### Young's modulus and bulk modulus of crystals of space group C2

For 17 crystals of space group C2, the Young's modulus and bulk modulus were calculated with MACE-MPA-0, using MACE. The results are gathered in the table below.

```
crystal	Young's modulus (GPa)	bulk modulus (GPa)
CsRbTl2Bi4O8	15	14.12
AlGa2SbAs2	75	57.79
AlGa2In2As5	68	59.19
AuB3O6	54	68.01
Al5Sb2P3	96	77.15
SiC3O8	183	79.30
Na4IrRuO6	115	87.90
Au10SnBi	28	102.59
Mg3Zn2HgO6	96	102.68
Li4ZrHfO6	162	104.30
GaB6As	90	113.89
WSnO5	166	119.62
LaYSi2O7	124	120.63
Y2Sc2GaInN6	176	134.60
Ti2Cr6CN3	192	164.33
TaGaAs	217	200.17
ZrHf2CN2	437	282.20
```

If we compare the Young's modulus with the bulk modulus, we see a general tendency for a higher Young's modulus to come with a higher bulk modulus. An exception is SiC3O8. Its Young's modulus (183 GPa) is higher than that of GaB6As (90 GPa), while its bulk modulus (79.30 GPa) is lower than that of GaB6As (113.89 GPa). The tendency does not hold for AlGa2SbAs2 and Au10SnBi either. Of the two, AlGa2SbAs2 has the higher Young's modulus, 75 GPa against 28 GPa for Au10SnBi, while its bulk modulus, 57.79 GPa, is lower than the 102.59 GPa found for Au10SnBi. On average, the Young's modulus is 271 GPa for the 3 crystals that contain carbon and 106 GPa for the rest.